**Table of formation energy and mean nearest-neighbour distance for crystals of three elements**

We calculated the formation energy and mean nearest-neighbour distance of 9 crystals of three elements. The method was PBEsol, and the program was the unnamed code. The results are in the table.

```
crystal,formation energy (eV/atom),mean nearest-neighbour distance (Å)
W5Mo3N8 (C2/m),-0.4681,2.1483
LaAuO3 (R-3c),-1.6721,2.1832
LiNbS3 (R3c),-0.9692,2.3598
LiInSe2 (I4_1/amd),-0.7752,2.6874
Al2SbAs (P4/mmm),-0.0404,2.7424
Lu4Se3S (Pm-3m),-1.6877,2.7468
Sr3InO (Pm-3m),-1.3438,2.7853
Sc2GeTe4 (I-4m2),-0.8187,2.8814
CdSn3Se4 (R-3m),-0.4497,2.9190
```

The formation energy ranged from -1.6877 eV/atom for Lu4Se3S to -0.0404 eV/atom for Al2SbAs. Formation energy and mean nearest-neighbour distance showed no clear relation in this table. LaAuO3 and Lu4Se3S had nearly the same formation energy, -1.6721 eV/atom and -1.6877 eV/atom. Their mean nearest-neighbour distance differed clearly: 2.1832 Å against 2.7468 Å.